## Computed energy above the bulk, mean nearest-neighbour distance and layer spacing of sheets that contain sulfur

The table lists 19 sheets that contain sulfur together with their energy above the bulk, mean nearest-neighbour distance and layer spacing, calculated with SevenNet-l3i5+D3(BJ) in SevenNet.

| crystal | form | energy above the bulk (J/m²) | mean nearest-neighbour distance (Å) | layer spacing (Å) |
|---|---|---|---|---|
| Ga3SeS2 | 2 layers | 0.310 | 2.36 | 7.8062 |
| GaInS2 | 2 layers | 0.273 | 2.44 | 7.9106 |
| MgAlGaS4 | 2 layers | 0.587 | 2.34 | 11.8785 |
| LuNbS6 | 2 layers | 0.430 | 2.32 | 8.7685 |
| Sb2Te2S | 2 layers | 0.468 | 2.90 | 9.4305 |
| Hf2TiS6 | 2 layers | 0.449 | 2.47 | 5.7161 |
| WS2 | 3 layers | 0.563 | 2.41 | 6.0488 |
| Ga4In2SeS5 | 2 layers | 0.277 | 2.40 | 7.9071 |
| ZrHf3S8 | 2 layers | 0.399 | 2.54 | 5.7959 |
| HfTiS4 | 2 layers | 0.478 | 2.45 | 5.6672 |
| GaS | 3 layers | 0.298 | 2.34 | 7.6645 |
| SnS2 | 3 layers | 0.331 | 2.58 | 5.8866 |
| Ga4Se3S | 2 layers | 0.312 | 2.42 | 7.9183 |
| GaBiCS | 2 layers | 0.372 | 2.18 | 7.7034 |
| Ga3In3Se4S2 | 2 layers | 0.272 | 2.48 | 8.1561 |
| NbS2Br2 | 2 layers | 0.282 | 2.40 | 6.4267 |
| In6Se5S | 2 layers | 0.277 | 2.63 | 8.4095 |
| ZrHfSe2S2 | 2 layers | 0.438 | 2.59 | 5.9779 |
| ZrHfSeS5 | 2 layers | 0.347 | 2.38 | 9.0414 |

The mean nearest-neighbour distance ranges from 2.18 Å for GaBiCS to 2.90 Å for Sb2Te2S. No systematic dependence of the layer spacing on the mean nearest-neighbour distance can be discerned among the crystals listed.